Below you find the formation energies of 11 crystals that contain arsenic. None of these values were measured. They were calculated with PBEsol in GPAW. The mean atomic mass was not computed by the program. It is simply worked out from the formula.

| crystal | mean atomic mass (u) | formation energy (eV/atom) |
|---|---|---|
| SrHg2As2 (R-3m) | 128 | −0.3425 |
| AlB2AsP2 (Imm2) | 31 | −0.1645 |
| TaNb5AsP5 (Cm) | 73 | −1.0367 |
| Ga3InAs4 (Cc) | 78 | −0.2593 |
| InTlAsBr (Fmmm) | 119 | −0.2841 |
| Zn4SiPb3As8 (C2) | 94 | −0.0164 |
| Au8Sb3As (P4mm) | 168 | 0.0502 |
| Al2Ga2SbAs3 (R3m) | 67 | −0.2745 |
| Y2Pt2SbAs (R3m) | 127 | −1.1782 |
| SiGe2As4CO2 (P1) | 52 | −0.2167 |
| NaFeAs (P4/nmm) | 51 | −0.2903 |

Let us start with the formation energy. Au8Sb3As has the highest formation energy in the table, at 0.0502 eV/atom. Y2Pt2SbAs has the lowest, at −1.1782 eV/atom. Sorting the crystals by mean atomic mass does not sort them by formation energy. No clear link between the two appears here. Compare SrHg2As2 and Y2Pt2SbAs. Their mean atomic mass is almost the same, 128 u and 127 u. Their formation energy is clearly different, −0.3425 eV/atom and −1.1782 eV/atom.